This table holds calculated values of the defect formation energy, maximum shift of a host atom and outward shift of the neighbours for 10 point defects in crystals that contain silicon, obtained with PBEsol in the unnamed plane-wave code.

```
crystal,crystal structure,defect,defect formation energy (eV),max. shift of a host atom (Å),mean outward shift of neighbours (Å)
Si2Ge3Sn,P3m1,"Si-on-Ge antisite (site 4 of 6), cell of 48 atoms",0.06,0.05,-0.035
ThSi,P6_3/mmc,"Si vacancy, cell of 31 atoms",1.74,0.15,-0.088
Ti6AlSiC4,P-6m2,"Al vacancy, cell of 47 atoms",3.06,0.03,0.001
TiTaSi2,P-6m2,"Ti vacancy, cell of 35 atoms",3.10,0.11,-0.063
ZnSiO3,Cm,"Si-on-Zn antisite (site 2 of 2), cell of 30 atoms",-1.26,1.09,-0.139
SiGeO4,Pmn2_1,"Si-on-Ge antisite, cell of 48 atoms",-3.11,0.09,-0.074
TaNb2SiC4,P3m1,"Ta vacancy, cell of 31 atoms",4.24,0.09,0.052
YbSi,Cmcm,"Yb vacancy, cell of 31 atoms",3.04,0.07,0.013
ThGaSi,I-4m2,"Th vacancy (next to 4 Ga and 8 Si), cell of 29 atoms",3.66,0.20,-0.065
Mg2SiSnN4,Pc,"N vacancy (site 1 of 4), cell of 31 atoms",4.80,0.18,0.097
```

The N vacancy in Mg2SiSnN4 has the highest defect formation energy in the table, 4.80 eV, and the Si-on-Ge antisite in SiGeO4 has the lowest, -3.11 eV. The table shows a general tendency for the outward shift of the neighbours to increase along with the defect formation energy, although not in every case. The tendency does not hold for the Th vacancy in ThGaSi and the Yb vacancy in YbSi. With 3.66 eV against 3.04 eV, the Th vacancy in ThGaSi has the higher defect formation energy, yet its outward shift of the neighbours is smaller: -0.065 Å against 0.013 Å.

The defects are neutral, and their energies refer to atoms exchanged with the pure elements.